Exercise: volume per atom and density for crystals of space group P2_1/m that contain sulfur

This exercise uses 10 crystals of space group P2_1/m that contain sulfur. Their volume per atom and density come from calculations with PBEsol in the unnamed plane-wave code. The mean atomic mass needs no calculation of the crystal. The formula is enough.

| crystal | volume per atom (Å³) | mean atomic mass (u) | density (g/cm³) |
|---|---|---|---|
| Pb4TeSe2S | 28.92 | 143.3 | 8.23 |
| SnPbSeS | 25.93 | 109.2 | 6.99 |
| InBiS2 | 25.32 | 97.0 | 6.36 |
| Bi4SeS5 | 24.76 | 107.5 | 7.21 |
| In6S7 | 22.57 | 70.3 | 5.17 |
| V2SbTeS | 18.87 | 76.7 | 6.75 |
| Ga6S7 | 18.43 | 49.4 | 4.46 |
| Al6S7 | 17.78 | 29.7 | 2.78 |
| BaSO3 | 15.96 | 43.5 | 4.52 |
| SrSO3 | 13.90 | 33.5 | 4.01 |

Pb4TeSe2S has the largest volume per atom in the table, 28.92 Å³. The smallest volume per atom belongs to SrSO3, with 13.90 Å³. Crystals with a larger volume per atom mostly have a higher mean atomic mass as well. The trend fails for InBiS2 and Bi4SeS5. Their volume per atom values are 25.32 Å³ and 24.76 Å³. Their mean atomic mass values are 97.0 u and 107.5 u. The mean atomic mass of InBiS2 is lower, although its volume per atom is larger. These calculations do not show whether all of these crystals can be made. Some exist only on paper.